The following table gives calculated values for the density, formation energy and mean nearest-neighbour distance of 7 crystals that contain gold. All values come from PBEsol calculations performed in the unnamed code.

| crystal | structure | density (g/cm³) | formation energy (eV/atom) | mean nearest-neighbour distance (Å) |
|---|---|---|---|---|
| SrZnAu5 | I-4m2 | 14.2 | -0.41 | 2.782 |
| Ag2AuSb | P3m1 | 11.6 | 0.13 | 2.882 |
| InCu4Au | F-43m | 11.3 | -0.03 | 2.586 |
| AuBi2Sb2 | Aea2 | 10.4 | 0.05 | 2.878 |
| In3Au2Sn | R-3m | 10.0 | -0.24 | 2.832 |
| Ga4InAuSe8 | F-43m | 6.3 | -0.40 | 2.563 |
| Cs2CuAuO2 | C2/m | 5.6 | -0.91 | 2.239 |

A higher formation energy is usually accompanied by a larger mean nearest-neighbour distance in this table. An exception is InCu4Au compared with SrZnAu5. Its formation energy is higher: -0.03 eV/atom versus -0.41 eV/atom. Its mean nearest-neighbour distance is smaller: 2.586 Å versus 2.782 Å. Of all the entries, Ag2AuSb shows the highest formation energy (0.13 eV/atom) and Cs2CuAuO2 the lowest (-0.91 eV/atom).